# Results for crystals that contain gallium: band gap and effective electron mass

For 11 crystals that contain gallium, the band gap and effective electron mass were calculated with HLE17 using VASP, and the results are collected in the table below. The geometries used here were obtained from an earlier relaxation with r2SCAN.

<table>
<tr><th>crystal</th><th>band gap (eV)</th><th>electron mass (mₑ)</th></tr>
<tr><td>Al2GaBiAs2 (I-4m2)</td><td>0.4</td><td>0.034</td></tr>
<tr><td>Ga2BSbAs2 (P3m1)</td><td>0.8</td><td>0.061</td></tr>
<tr><td>Al2GaSbAs2 (I-4m2)</td><td>1.1</td><td>0.088</td></tr>
<tr><td>Ga2CuAuS4 (I-4)</td><td>1.2</td><td>0.185</td></tr>
<tr><td>Mg2GaCuSe4 (I-42m)</td><td>1.8</td><td>0.221</td></tr>
<tr><td>Sc2GaIn2N5 (R-3m)</td><td>1.9</td><td>0.215</td></tr>
<tr><td>Al2GaAs2P (I-4m2)</td><td>2.0</td><td>0.146</td></tr>
<tr><td>Mg2GaAgSe4 (I-42m)</td><td>2.3</td><td>0.226</td></tr>
<tr><td>K2GaInS4 (I-4)</td><td>2.9</td><td>0.565</td></tr>
<tr><td>Na2GaInS4 (I-4)</td><td>3.0</td><td>0.446</td></tr>
<tr><td>Li2GaInS4 (I-4)</td><td>3.3</td><td>0.589</td></tr>
</table>

The effective electron mass ranges from 0.034 mₑ for Al2GaBiAs2 to 0.589 mₑ for Li2GaInS4. On the whole, the effective electron mass tends to rise with the band gap. Compare Al2GaAs2P with Mg2GaCuSe4: the former has the larger band gap, at 2.0 eV against 1.8 eV, but its effective electron mass of 0.146 mₑ is smaller than the 0.221 mₑ of Mg2GaCuSe4. Averaged over the 4 crystals that contain indium, the effective electron mass is 0.454 mₑ. The remaining crystals average 0.137 mₑ. Along Li2GaInS4 0.589 mₑ, Na2GaInS4 0.446 mₑ, K2GaInS4 0.565 mₑ, in which a single element is replaced by the next one down its group, the effective electron mass rises at some steps and falls at others.